**A table of crystals of space group C2/m that contain germanium with density and volume per atom**

The density and volume per atom below are computed values. We got them with SevenNet-0 in SevenNet, for 9 crystals of space group C2/m that contain germanium. The mean atomic mass is here for reference. It's fixed by the formula, not computed.

\begin{tabular}{lrrr}
\hline
crystal & density (g/cm³) & mean atomic mass (u) & volume per atom (Å³) \\
\hline
Li4HgGeO4 & 5.38 & 36 & 11.265 \\
W3Si4Ge2 & 10.44 & 90 & 14.303 \\
Ta8Nb2Ge5 & 12.27 & 133 & 18.012 \\
ReGe2 & 11.18 & 110 & 16.417 \\
SiGePb2O8 & 7.70 & 54 & 11.555 \\
GeSnO4 & 3.34 & 43 & 21.138 \\
Sr2ZrGeO6 & 5.61 & 44 & 12.870 \\
Sr4GeSnO8 & 5.53 & 48 & 14.359 \\
Si3Ge2 & 3.53 & 46 & 21.565 \\
\hline
\end{tabular}

Now compare the density with the mean atomic mass. A higher density mostly comes with a higher mean atomic mass. Here's an exception. The density of Li4HgGeO4, 5.38 g/cm³, is higher than the 3.34 g/cm³ of GeSnO4. Even so, the mean atomic mass of Li4HgGeO4 is lower: 36 u, where GeSnO4 has 43 u. GeSnO4 has heavier atoms than Li4HgGeO4. Still, GeSnO4 is the less dense one. That is because its atoms take up more room: 21.138 Å³ per atom against 11.265 Å³. The volume difference is the whole story here. For the density, the two ends are Ta8Nb2Ge5 at 12.27 g/cm³ and GeSnO4 at 3.34 g/cm³. Split the table. The 5 crystals that contain oxygen have a mean density of 5.51 g/cm³. The others have 9.36 g/cm³.